### Computed values for crystals that contain zinc: minimum direct gaps

For 8 crystals that contain zinc I ran MN12-SX calculations in VASP 6.6.1. The table shows the resulting minimum direct gaps. The crystal structures come from a prior r2SCAN relaxation. The mean atomic mass isn't a calculated result. It follows directly from the formula.

| crystal | mean atomic mass (u) | minimum direct gap (eV) |
|---|---|---|
| Zn2CdTeSe2 (P3m1) | 88.12 | 0.7 |
| MgZn2TeSe2 (P3m1) | 73.43 | 1.4 |
| Zn3HgS4 (P3m1) | 65.62 | 1.8 |
| ZnCd2SeS2 (Imm2) | 72.22 | 2.0 |
| Zn2BeTeSe2 (P3m1) | 70.89 | 2.3 |
| VZn2N3 (Cmc2_1) | 37.29 | 2.6 |
| TaZn2N3 (Cmc2_1) | 58.96 | 3.6 |
| Zn2PN3 (Cmc2_1) | 33.96 | 4.8 |

- I see a tendency for a larger minimum direct gap to come with a lower mean atomic mass, with a few entries that don't follow it.
- One case that doesn't fit is ZnCd2SeS2 compared with Zn3HgS4. The minimum direct gap of ZnCd2SeS2 is 2.0 eV and that of Zn3HgS4 is 1.8 eV, but the mean atomic mass of ZnCd2SeS2 (72.22 u) is higher than the 65.62 u of Zn3HgS4.
- Taking only the 3 crystals that contain nitrogen, the average minimum direct gap is 3.7 eV. The remaining crystals average 1.6 eV.

These results don't settle whether each crystal can be made, and some of them are purely hypothetical.